## Minimum direct gaps: results for crystals of space group P4/mmm that contain oxygen

The table below lists minimum direct gaps for 8 crystals of space group P4/mmm that contain oxygen, calculated with PBE0@PBE in GPAW. All structures had been relaxed with PBE before these calculations. The mean atomic mass needs no calculation. It is fixed by the formula.

| crystal | minimum direct gap (eV) | mean atomic mass (u) |
|---|---|---|
| BaCaHf2O6 | 6.442 | 63 |
| KLaHf2O6 | 6.136 | 63 |
| ZrHfO4 | 6.007 | 56 |
| Sr2ZrSnO6 | 5.122 | 48 |
| Na2Hf2O5 | 4.960 | 54 |
| LaGa2BiO6 | 4.898 | 58 |
| K2TaNbO6 | 4.277 | 45 |
| BaCaSn2O6 | 3.942 | 51 |

Minimum direct gap generally follows mean atomic mass: crystals whose mean atomic mass is higher mostly have a larger minimum direct gap. LaGa2BiO6 and Sr2ZrSnO6 run against this tendency. LaGa2BiO6 has the higher mean atomic mass, 58 u against 48 u, yet its minimum direct gap is smaller: 4.898 eV against 5.122 eV. Mean minimum direct gap is 5.886 eV for the 4 crystals that contain hafnium and 4.560 eV for the rest. At the top of the minimum direct gap range is BaCaHf2O6 with 6.442 eV. At the bottom is BaCaSn2O6 with 3.942 eV.